Computed energy above the bulk and minimum direct gap of sheets that contain zirconium

I calculated the energy above the bulk and minimum direct gap of 9 sheets that contain zirconium with r2SCAN+D3(BJ) in GPAW 26.7.0. The results are in the table.

| crystal | form | energy above the bulk (J/m²) | minimum direct gap (eV) |
|---|---|---|---|
| ZrPbBr6 | 2 layers | 0.16 | 3.0 |
| ZrSn2Se3S3 | single layer | 0.29 | 1.2 |
| ZrHfSn2S8 | single layer | 0.30 | 1.9 |
| ZrPtSn2Se8 | single layer | 0.31 | 0.7 |
| ZrHfSe2S2 | single layer | 0.33 | 1.1 |
| ZrHfSe3S | 3 layers | 0.35 | 0.8 |
| ZrHfTiS6 | single layer | 0.35 | 1.4 |
| Zr2HfTiSe8 | single layer | 0.36 | 0.4 |
| ZrSe3 | single layer | 0.36 | 1.0 |

There is a tendency for the minimum direct gap to be smaller in crystals whose energy above the bulk is higher. An exception is ZrHfTiS6: its energy above the bulk is higher than that of ZrPtSn2Se8 (0.35 J/m² against 0.31 J/m²), yet its minimum direct gap is larger (1.4 eV against 0.7 eV). The mean energy above the bulk is 0.33 J/m² for the 6 crystals that contain selenium and 0.27 J/m² for the remainder.